For 8 crystals that contain zinc, the table reports band gaps as obtained from calculations with AM05. These calculations were carried out in VASP. The geometries used here come from an earlier relaxation with r2SCAN. The column of mean atomic masses is derived from the formulas, not from the calculations.

| crystal | band gap (eV) | mean atomic mass (u) |
|---|---|---|
| Mg5Zn2O7 (C2/m) | 2.990 | 26.02 |
| ZnAlInO4 (Imma) | 2.228 | 38.74 |
| Zn2SiSnO6 (R3) | 2.468 | 37.35 |
| YZn2 (P6_3/mmc) | 0.000 | 73.22 |
| ZnTe (zinc blende) | 1.202 | 96.49 |
| ZnRh2O4 (spinel) | 0.838 | 47.89 |
| ZnS (P6_3mc) | 2.152 | 48.72 |
| ZnCdSe2 (P-4m2) | 0.766 | 83.93 |

The band gap ranges from 0.000 eV for YZn2 to 2.990 eV for Mg5Zn2O7. In most cases, a larger band gap goes with a lower mean atomic mass. The trend does not hold for ZnTe relative to YZn2. The band gap is larger for ZnTe (1.202 eV) than for YZn2 (0.000 eV). The mean atomic mass of ZnTe (96.49 u) is nonetheless higher than that of YZn2 (73.22 u). The mean band gap is 2.131 eV over the 4 crystals that contain oxygen. Over all other crystals it is 1.030 eV.